# Computed transverse speed of sound and density for selected crystals that contain cadmium

Using UPET 0.3.1 with PET-OMat-S, the transverse speed of sound and density were calculated for each of 10 crystals that contain cadmium, and the table records the results.

```json
[
  {"crystal": "CdHgTeSe (I-4m2)", "transverse speed of sound (km/s)": 1.460, "density (g/cm³)": 6.4},
  {"crystal": "Mg2ZnCdS4 (P3m1)", "transverse speed of sound (km/s)": 2.546, "density (g/cm³)": 3.2},
  {"crystal": "MgZnCd4Te6 (Cm)", "transverse speed of sound (km/s)": 1.638, "density (g/cm³)": 5.2},
  {"crystal": "Cd5Te4Se (R3m)", "transverse speed of sound (km/s)": 1.574, "density (g/cm³)": 5.5},
  {"crystal": "BeCd2Te3 (P3m1)", "transverse speed of sound (km/s)": 1.718, "density (g/cm³)": 5.4},
  {"crystal": "Cd2Co2N (Cmmm)", "transverse speed of sound (km/s)": 1.702, "density (g/cm³)": 8.5},
  {"crystal": "MgSc2V2Cd (Cmmm)", "transverse speed of sound (km/s)": 2.846, "density (g/cm³)": 4.6},
  {"crystal": "V2MnCdO7 (C2)", "transverse speed of sound (km/s)": 2.500, "density (g/cm³)": 4.1},
  {"crystal": "Cd4Te3S (P-43m)", "transverse speed of sound (km/s)": 1.565, "density (g/cm³)": 5.3},
  {"crystal": "MgCdHg2Te3S (Aem2)", "transverse speed of sound (km/s)": 1.496, "density (g/cm³)": 5.9}
]
```

In this set, the transverse speed of sound ranged from 1.460 km/s for CdHgTeSe to 2.846 km/s for MgSc2V2Cd. As a rule, though not without exceptions, the crystals with the higher density were those with the lower transverse speed of sound. Comparing Cd2Co2N with Cd4Te3S gave a counterexample. The density of Cd2Co2N, 8.5 g/cm³, was higher than that of Cd4Te3S, 5.3 g/cm³, whereas its transverse speed of sound, 1.702 km/s, was higher than the 1.565 km/s found for Cd4Te3S. The 6 crystals that contain tellurium had a mean transverse speed of sound of 1.575 km/s, against 2.398 km/s for the rest.